**Computed distance to the site's neighbours and change in volume per atom of point defects in crystals that contain gallium**

This table holds calculated distance to the site's neighbours and change in volume per atom for 7 point defects in crystals that contain gallium. The calculations used r2SCAN and were run in GPAW 26.7.0.

| crystal | crystal structure | defect | mean distance to neighbours (Å) | change in volume (%) |
|---|---|---|---|---|
| MgGaAu | P-62m | 16.7% In | 2.869 | 3.92 |
| AlGa3Sb2As2 | Pmm2 | 25% Ge | 2.476 | 0.28 |
| LiGa2CuSe4 | I-4 | Sn-doped, cell of 32 atoms | 2.697 | 2.62 |
| Al2GaAs3 | P3m1 | Ge-doped, cell of 24 atoms | 2.464 | 0.36 |
| YGa5Co | P4/mmm | Ni-doped, cell of 28 atoms | 2.472 | 0.37 |
| GaInSb2 | Cm | 16.7% Te | 2.846 | 3.22 |
| GaIn2As3 | I-4m2 | 25% Cd | 2.618 | -0.55 |

The distance to the site's neighbours is largest for MgGaAu with 16.7% In (2.869 Å) and smallest for Ge-doped Al2GaAs3 (2.464 Å). Where the distance to the site's neighbours is larger, the change in volume per atom is mostly larger too.

GaIn2As3 with 25% Cd does not follow this: its distance to the site's neighbours is larger than that of Ge-doped Al2GaAs3 (2.618 Å against 2.464 Å), yet its change in volume per atom is smaller (-0.55 % against 0.36 %). The mean distance to the site's neighbours is 2.519 Å for the 3 crystals that contain arsenic and 2.721 Å for all other crystals in the table.